Listed below are density and lattice parameter a of 17 crystals with the Heusler structure that contain tin. Every value was calculated with PBE using VASP 6.6.1.

```
crystal  density (g/cm³)   a (Å)
MgIr2Sn             13.6  6.3652
LaAu2Sn             11.3  7.2642
NiRh2Sn             10.7  6.1957
CoRu2Sn             10.6  6.1946
Ni2PdSn             10.0  6.1016
Ag2PdSn              9.9  6.6544
Ni2AgSn              9.6  6.1920
NiAg2Sn              9.4  6.5228
NiCu2Sn              9.0  6.0834
LiAg2Sn              7.6  6.6843
LiNi2Sn              7.4  6.0095
MgNi2Sn              7.3  6.1800
InCdSn2              7.2  7.5473
MgInSn2              6.0  7.4852
Li2AgSn              5.7  6.5288
Li2CuSn              5.2  6.3062
Li2MgSn              3.5  6.6809
```

The lattice parameter a does not follow the density in any clear way across these crystals. At the top of the range, MgIr2Sn reaches a density of 13.6 g/cm³. At the bottom stands Li2MgSn with 3.5 g/cm³. Taking the 5 crystals that contain lithium as one group, their mean density is 5.9 g/cm³, against 9.6 g/cm³ for the rest. The density hardly separates MgNi2Sn (7.3 g/cm³) from InCdSn2 (7.2 g/cm³). Their lattice parameter a, however, does: 6.1800 Å for MgNi2Sn and 7.5473 Å for InCdSn2. Densities from PBE are usually slightly too low, because the volumes it gives are usually slightly larger than measured.